Results for density, density of states near the Fermi level and shear modulus of crystals that contain selenium

Below, 11 crystals that contain selenium are listed together with their density, density of states near the Fermi level and shear modulus, which were obtained from r2SCAN+D3(BJ) calculations in VASP.

```json
[
  {"crystal": "PtSe2 (CdI2 type)", "density (g/cm³)": 9.3, "DOS within 0.2 eV of the Fermi level (states/eV per atom)": 0.2, "shear modulus (GPa)": 30.85},
  {"crystal": "TiSeS (P3m1)", "density (g/cm³)": 4.3, "DOS within 0.2 eV of the Fermi level (states/eV per atom)": 0.2, "shear modulus (GPa)": 28.25},
  {"crystal": "CdSe (rock salt)", "density (g/cm³)": 7.0, "DOS within 0.2 eV of the Fermi level (states/eV per atom)": 0.2, "shear modulus (GPa)": 35.59},
  {"crystal": "TiSeS (P-3m1)", "density (g/cm³)": 4.3, "DOS within 0.2 eV of the Fermi level (states/eV per atom)": 0.2, "shear modulus (GPa)": 29.14},
  {"crystal": "TiSe2 (CdI2 type)", "density (g/cm³)": 5.2, "DOS within 0.2 eV of the Fermi level (states/eV per atom)": 0.2, "shear modulus (GPa)": 26.55},
  {"crystal": "TiSe2 (P6_3mc)", "density (g/cm³)": 5.1, "DOS within 0.2 eV of the Fermi level (states/eV per atom)": 0.3, "shear modulus (GPa)": 21.60},
  {"crystal": "TiSe2 (P6_3/mmc)", "density (g/cm³)": 5.1, "DOS within 0.2 eV of the Fermi level (states/eV per atom)": 0.3, "shear modulus (GPa)": 20.46},
  {"crystal": "TaPtSe4 (P-3m1)", "density (g/cm³)": 8.6, "DOS within 0.2 eV of the Fermi level (states/eV per atom)": 0.4, "shear modulus (GPa)": 25.50},
  {"crystal": "NiSe2 (P6_3mc)", "density (g/cm³)": 6.5, "DOS within 0.2 eV of the Fermi level (states/eV per atom)": 0.4, "shear modulus (GPa)": 21.79},
  {"crystal": "RuSe2 (P6_3/mmc)", "density (g/cm³)": 7.1, "DOS within 0.2 eV of the Fermi level (states/eV per atom)": 0.8, "shear modulus (GPa)": 20.92},
  {"crystal": "RuSe2 (CdI2 type)", "density (g/cm³)": 7.4, "DOS within 0.2 eV of the Fermi level (states/eV per atom)": 1.2, "shear modulus (GPa)": 19.17}
]
```

A tendency is seen for the shear modulus to fall as the density of states near the Fermi level rises: a higher density of states near the Fermi level mostly goes with a lower shear modulus. Against the trend, a higher density of states near the Fermi level is found for TaPtSe4 than for TiSe2 (P6_3mc) (0.4 states/eV per atom and 0.3 states/eV per atom), whereas the shear modulus of TaPtSe4 is higher: 25.50 GPa, compared with 21.60 GPa. A deviation of the same kind is observed for NiSe2 relative to TiSe2 (P6_3/mmc). The density of states near the Fermi level of NiSe2 is higher, at 0.4 states/eV per atom against 0.3 states/eV per atom, but a higher shear modulus is obtained for it (21.79 GPa against 20.46 GPa). The lowest shear modulus was calculated for RuSe2 (CdI2 type) and the highest for CdSe, with values of 19.17 GPa and 35.59 GPa respectively.